Crystals that contain silicon: shear modulus, elastic constant C13 and elastic constant C44

The shear modulus, elastic constant C13 and elastic constant C44 of 13 crystals that contain silicon fill the table below. None of these numbers is measured. SevenNet 0.13.0 computes them all with SevenNet-0+D3(BJ).

```
crystal	structure	shear modulus (GPa)	C13 (GPa)	C44 (GPa)
Zn2SiSnO6	R3	40.88	89.29	19.33
ZnCdSiGeO6	R3	50.87	87.54	26.75
Si6GeC7	R3m	120.73	103.63	105.12
YNbSi2O8	I-4	81.57	122.91	66.87
Mg2SiSnO6	R3	83.85	81.45	69.30
ScTaSiGeO8	I-4m2	87.12	143.41	76.57
TiSiO4	I4_1md	132.08	202.76	144.28
ScTaSi2O8	I-4m2	97.50	146.97	89.72
LaTaSi2O8	I-4m2	64.09	128.16	49.69
Mg2SiGeO6	R3	99.87	79.71	83.08
ZnAl2SiAs4	I-42m	26.25	57.51	34.07
Cd2SiGeO6	R3	50.89	98.35	30.66
Y4HfSi3O14	R-3m	101.33	168.69	121.55
```

Where the shear modulus is higher, the elastic constant C44 tends to be higher too. Compare ZnCdSiGeO6 with ZnAl2SiAs4. The shear modulus is higher for ZnCdSiGeO6, 50.87 GPa against 26.25 GPa, and still the elastic constant C44 of ZnCdSiGeO6 is lower: 26.75 GPa against 34.07 GPa. Split the table in two: 3 crystals contain zinc and average an elastic constant C44 of 26.72 GPa, and the remaining ones average 83.68 GPa. TiSiO4 has the highest elastic constant C44 in the table, 144.28 GPa, while Zn2SiSnO6 has the lowest, 19.33 GPa.

Some of these crystals exist only on paper, and calculations of this kind do not reveal which of them can be made.